Longitudinal speed of sound, Debye temperature and Poisson's ratio for a set of crystals that contain germanium

We calculated the longitudinal speed of sound, Debye temperature and Poisson's ratio of 13 crystals that contain germanium with PET-OMat-S, using UPET 0.3.1, and collected the results in the table below.

| crystal | structure | longitudinal speed of sound (km/s) | elastic Debye temperature (K) | Poisson's ratio |
|---|---|---|---|---|
| NbW3Si7Ge | Cm | 6.6 | 551 | 0.2007 |
| MoGeO5 | Pmn2_1 | 7.2 | 526 | 0.3208 |
| Li18Si5Ge3 | P3m1 | 6.1 | 493 | 0.1996 |
| CoNi3Si3Ge | Pm | 6.2 | 458 | 0.3214 |
| Cr6GeSn | P-6m2 | 5.8 | 427 | 0.3115 |
| Sc3AlGe | Pm-3m | 6.0 | 396 | 0.2374 |
| Si4Ge5Sn | R3m | 5.4 | 371 | 0.2217 |
| Mn6GePb | P4/mmm | 4.3 | 352 | 0.2430 |
| TaNbGe2BiSb | Imm2 | 4.5 | 313 | 0.2579 |
| Y2Au2GeSn | P3m1 | 3.8 | 247 | 0.2860 |
| GeSn2Te2Se | P-3m1 | 3.5 | 211 | 0.2663 |
| SiGe3Pb2 | Cm | 3.5 | 208 | 0.2810 |
| Ge2Pb5C3 | Imm2 | 3.2 | 201 | 0.2935 |

Comparing the Poisson's ratio with the Debye temperature across the table shows no clear pattern. For the Poisson's ratio, the range runs from 0.1996 for Li18Si5Ge3 up to 0.3214 for CoNi3Si3Ge.

Not every crystal here is known to be makeable. Calculations like these cannot show that, and some exist only on paper.